VASP 6.6.1 was used with PBE to calculate formation energy, volume per atom and density of states near the Fermi level. The calculations cover 15 crystals that contain lithium. The table below gives the results. Mean atomic masses are taken from the chemical formulas. They are not outputs of the calculations.

```json
[
  {"crystal": "Li2GaPTe (P4/mmm)", "mean atomic mass (u)": 48.44, "formation energy (eV/atom)": -0.482, "volume per atom (Å³)": 20.476, "DOS within 0.2 eV of the Fermi level (states/eV per atom)": 0.262},
  {"crystal": "LiScCu2O4 (P4/mmm)", "mean atomic mass (u)": 30.37, "formation energy (eV/atom)": -1.605, "volume per atom (Å³)": 10.532, "DOS within 0.2 eV of the Fermi level (states/eV per atom)": 0.205},
  {"crystal": "LiHg3 (P6_3/mmc)", "mean atomic mass (u)": 152.18, "formation energy (eV/atom)": -0.201, "volume per atom (Å³)": 22.533, "DOS within 0.2 eV of the Fermi level (states/eV per atom)": 0.290},
  {"crystal": "LiIn2 (CdI2 type)", "mean atomic mass (u)": 78.86, "formation energy (eV/atom)": -0.155, "volume per atom (Å³)": 23.299, "DOS within 0.2 eV of the Fermi level (states/eV per atom)": 0.315},
  {"crystal": "SrLi2Si2 (I4/mmm)", "mean atomic mass (u)": 31.53, "formation energy (eV/atom)": -0.316, "volume per atom (Å³)": 21.223, "DOS within 0.2 eV of the Fermi level (states/eV per atom)": 0.392},
  {"crystal": "LiGa2Au (Heusler)", "mean atomic mass (u)": 85.84, "formation energy (eV/atom)": -0.318, "volume per atom (Å³)": 16.544, "DOS within 0.2 eV of the Fermi level (states/eV per atom)": 0.289},
  {"crystal": "LiYCu4 (F-43m)", "mean atomic mass (u)": 58.34, "formation energy (eV/atom)": -0.198, "volume per atom (Å³)": 15.384, "DOS within 0.2 eV of the Fermi level (states/eV per atom)": 0.630},
  {"crystal": "Li3AuF4 (I4/mmm)", "mean atomic mass (u)": 36.72, "formation energy (eV/atom)": -2.098, "volume per atom (Å³)": 11.760, "DOS within 0.2 eV of the Fermi level (states/eV per atom)": 0.092},
  {"crystal": "Li4In2SnPb (R-3m)", "mean atomic mass (u)": 72.91, "formation energy (eV/atom)": -0.299, "volume per atom (Å³)": 20.580, "DOS within 0.2 eV of the Fermi level (states/eV per atom)": 0.342},
  {"crystal": "Li3Fe (Cu3Au type)", "mean atomic mass (u)": 19.17, "formation energy (eV/atom)": 0.412, "volume per atom (Å³)": 15.299, "DOS within 0.2 eV of the Fermi level (states/eV per atom)": 1.320},
  {"crystal": "LiAg2 (CdI2 type)", "mean atomic mass (u)": 74.23, "formation energy (eV/atom)": -0.128, "volume per atom (Å³)": 16.942, "DOS within 0.2 eV of the Fermi level (states/eV per atom)": 0.295},
  {"crystal": "Li2FeCoP2 (P-4m2)", "mean atomic mass (u)": 31.77, "formation energy (eV/atom)": -0.712, "volume per atom (Å³)": 13.116, "DOS within 0.2 eV of the Fermi level (states/eV per atom)": 0.239},
  {"crystal": "LiHg (WC type)", "mean atomic mass (u)": 103.77, "formation energy (eV/atom)": -0.264, "volume per atom (Å³)": 20.592, "DOS within 0.2 eV of the Fermi level (states/eV per atom)": 0.431},
  {"crystal": "Li2FeOsN6 (R-3)", "mean atomic mass (u)": 34.40, "formation energy (eV/atom)": 0.738, "volume per atom (Å³)": 9.638, "DOS within 0.2 eV of the Fermi level (states/eV per atom)": 0.578},
  {"crystal": "LiZnPt2 (P4/mmm)", "mean atomic mass (u)": 115.62, "formation energy (eV/atom)": -0.551, "volume per atom (Å³)": 13.729, "DOS within 0.2 eV of the Fermi level (states/eV per atom)": 0.246}
]
```

For Li3Fe, the density of states near the Fermi level is 1.320 states/eV per atom. No other crystal in the table reaches this value. At the other end, Li3AuF4 has the lowest density of states near the Fermi level, 0.092 states/eV per atom. The formation energy and the density of states near the Fermi level mostly rise together. Where the formation energy is higher, the density of states near the Fermi level is usually higher too. LiAg2 and LiHg are an example of an exception. Although the formation energy of LiAg2 is higher, at -0.128 eV/atom against -0.264 eV/atom, its density of states near the Fermi level is lower, at 0.295 states/eV per atom against 0.431 states/eV per atom. Consider the 3 crystals that contain iron. Their density of states near the Fermi level averages 0.712 states/eV per atom. The remaining crystals average 0.316 states/eV per atom.